Calculations with r2SCAN, carried out in the unnamed plane-wave code, yielded the band gap, formation energy, density and lattice parameter a of the 9 crystals of space group Cc that contain phosphorus shown in the table.

\begin{tabular}{lrrrr}
\hline
crystal & band gap (eV) & formation energy (eV/atom) & density (g/cm³) & a (Å) \\
\hline
Ga3AsP2 & 1.76 & -0.50 & 4.553 & 6.76 \\
Ga2InAsP2 & 1.34 & -0.44 & 4.762 & 6.94 \\
GaIn2AsP2 & 0.97 & -0.41 & 4.908 & 7.13 \\
TiGeP2O & 0.91 & -0.81 & 3.211 & 10.81 \\
ZnSnAsP & 0.76 & -0.27 & 5.038 & 8.14 \\
In3AsP2 & 0.70 & -0.38 & 5.002 & 7.31 \\
SiGe5P8 & 0.56 & 0.12 & 3.500 & 9.99 \\
CdSnAsP & 0.35 & -0.19 & 5.204 & 8.54 \\
CdPbAsP & 0.00 & -0.03 & 6.202 & 8.65 \\
\hline
\end{tabular}

Among the crystals listed, TiGeP2O has the largest lattice parameter a, at 10.81 Å, and Ga3AsP2 the smallest, at 6.76 Å. A general tendency is observed for the lattice parameter a to fall as the band gap rises. An exception is formed by TiGeP2O and CdSnAsP: TiGeP2O has the larger band gap (0.91 eV against 0.35 eV), yet its lattice parameter a is larger (10.81 Å against 8.54 Å). For the 3 crystals that contain gallium, the mean lattice parameter a amounts to 6.94 Å. For all others it is 8.91 Å.